The calculations used r2SCAN-L as implemented in VASP. They were carried out for 9 crystals that contain molybdenum. The table gives the resulting density of states near the Fermi level, formation energy and mean nearest-neighbour distance. The column of mean atomic mass was not calculated. It is derived from each formula.

```
crystal   structure  DOS within 0.2 eV of the Fermi level (states/eV per atom)  formation energy (eV/atom)  mean nearest-neighbour distance (Å)  mean atomic mass (u)
Ta2NbMo3     P4/mmm                                                      0.675                      −0.170                               2.7937                123.78
TiTa2Mo3     P4/mmm                                                      1.181                      −0.122                               2.7754                116.27
Ta2WMo3      P4/mmm                                                      0.479                      −0.155                               2.7688                138.93
Ta2VMo3      P4/mmm                                                      0.762                      −0.141                               2.7389                116.78
Al5Mo           R32                                                      0.261                      −0.256                               2.7061                 38.48
AlCu2Mo3     P4/mmm                                                      0.585                       0.112                               2.6550                 73.65
VMo            Cmmm                                                      0.935                      −0.096                               2.6231                 73.45
AlWMo2     P4_2/mmc                                                      0.456                      −0.194                               2.5532                100.68
TaMoN        P4/nmm                                                      0.273                      −0.843                               2.2037                 96.97
```

AlCu2Mo3 has the highest formation energy of the table, 0.112 eV/atom. TaMoN has the lowest, −0.843 eV/atom. In most pairs of crystals, the one with the higher density of states near the Fermi level also has the higher formation energy. Compare TiTa2Mo3 with AlCu2Mo3. TiTa2Mo3 has the higher density of states near the Fermi level of the two, 1.181 states/eV per atom against 0.585 states/eV per atom. Its formation energy is still lower, −0.122 eV/atom against 0.112 eV/atom. This pair is an exception.